**Computed minimum direct gaps for a set of crystals that contain sulfur**

Listed in the table are the minimum direct gaps of 16 crystals that contain sulfur, computed with LDA (VWN) using the FLEUR MaX-R8.1 code. Keep in mind that a different method, rev-vdW-DF2, was used to relax the crystal structures before these calculations were done. The column with the mean atomic mass follows from the formula alone, not from the calculations.

```
crystal	mean atomic mass (u)	minimum direct gap (eV)
WMoS4 (P-6m2)	68.0	1.51
Mo2TeSeS2 (P3m1)	77.1	1.20
Mo2Se3S (P3m1)	76.8	1.15
ZrSeS (P3m1)	67.4	1.14
Ge2SeS (Pmc2_1)	64.1	1.04
WMo3Se7S (P3m1)	88.0	0.94
ZrHfSn2Se4S4 (P3m1)	79.3	0.86
Ge8Se7S (Cm)	72.9	0.84
Pb2SeS (Amm2)	131.4	0.79
HfSn2Se3S3 (P3m1)	83.2	0.77
Sn2SeS (P2_1/m)	87.1	0.75
Sn3Se5S (P3m1)	87.0	0.65
PbS (P6_3mc)	119.6	0.60
CdS (NiAs type)	72.2	0.36
Pb8Se7S (Pmmm)	140.2	0.23
Pb8Se7S (Amm2)	140.2	0.23
```

As a rule, though not without exceptions, the crystals whose minimum direct gap is larger have a lower mean atomic mass. WMo3Se7S and CdS are an example that does not fit. Although the minimum direct gap of WMo3Se7S is larger (0.94 eV, versus 0.36 eV for CdS), its mean atomic mass is higher (88.0 u, versus 72.2 u). Averaged over the 4 crystals that contain molybdenum, the minimum direct gap is 1.20 eV. For the remaining crystals the average is 0.69 eV.